I've put the elastic constant C12 and elastic constant C13 of 12 crystals that contain sulfur into the table below. The figures come from PET-OMat-S calculations run in UPET.

```
crystal	C12 (GPa)	C13 (GPa)
Zn3Hg5Se7S (R3m)	32	31.4
Be3CdSe2S2 (R3m)	33	38.3
Hf2InS3 (P-3m1)	38	15.4
Cd2HgSeS2 (P3m1)	38	32.7
Y4CdAs4S (R3m)	40	39.0
Zn4TeS3 (P3m1)	40	34.8
MgCd4SeS4 (R3m)	42	35.5
CdSnPbS3 (P3m1)	45	45.0
Sc2CS (P3m1)	63	62.4
In2S3 (R-3c)	63	45.6
Cu6TeS5 (P3m1)	68	65.9
Ba2TaAsS6 (R-3)	101	45.2
```

In most cases a higher elastic constant C13 goes with a higher elastic constant C12, although there are exceptions. There are exceptions, such as Be3CdSe2S2 compared with Zn4TeS3. The elastic constant C13 is higher for Be3CdSe2S2, at 38.3 GPa rather than 34.8 GPa, and yet the elastic constant C12 is lower, at 33 GPa rather than 40 GPa. Comparing Sc2CS with Ba2TaAsS6 turns up another exception. The elastic constant C13 of Sc2CS is higher at 62.4 GPa, against 45.2 GPa for Ba2TaAsS6, whereas its elastic constant C12 is lower, at 63 GPa against 101 GPa.